VASP 6.6.1 was used with SCAN to calculate the minimum direct gaps of the 19 crystals that contain oxygen tabulated below. The crystal structures had been relaxed beforehand with PBEsol, not with the method used for these calculations. The column giving mean atomic mass is obtained from each formula and is not an outcome of the calculations.

```
crystal	structure	minimum direct gap (eV)	mean atomic mass (u)
HfO2	Pca2_1	5.09	70.2
SrHfO3	P4mm	4.58	62.8
Sr2ZrPbO6	Amm2	1.62	57.0
W3MoO12	P4	0.99	52.5
Ba2ScNbO6	P4/mmm	1.01	50.9
WMoO6	P2_1	1.68	47.0
HfSiO4	F-43m	5.31	45.1
La2Ti2O7	Fd-3m	3.34	44.1
Na2TaNbO6	R-3	2.76	41.6
ZrO2	P4_2/nmc	4.71	41.1
Rb3NbO8	I-42m	3.50	39.8
MgZn5O6	P3m1	1.43	37.3
LiIO3	P6_3	3.88	36.4
SnSiO4	F-43m	3.62	35.1
YAlO3	Pnma	6.39	32.8
Ca2ZrTiO6	P4mm	3.55	31.5
Sc2O3	P-3m1	4.47	27.6
SiGeO4	P2_1	4.69	27.5
TiO2	P2_1/c	2.70	26.6
```

- At 6.39 eV, the minimum direct gap of YAlO3 is the largest in the table, whereas that of W3MoO12, at 0.99 eV, is the smallest.
- The minimum direct gap of a crystal here gives little indication of its mean atomic mass.
- Splitting the table, the 3 crystals that contain hafnium average 4.99 eV in minimum direct gap, and the remainder 3.15 eV.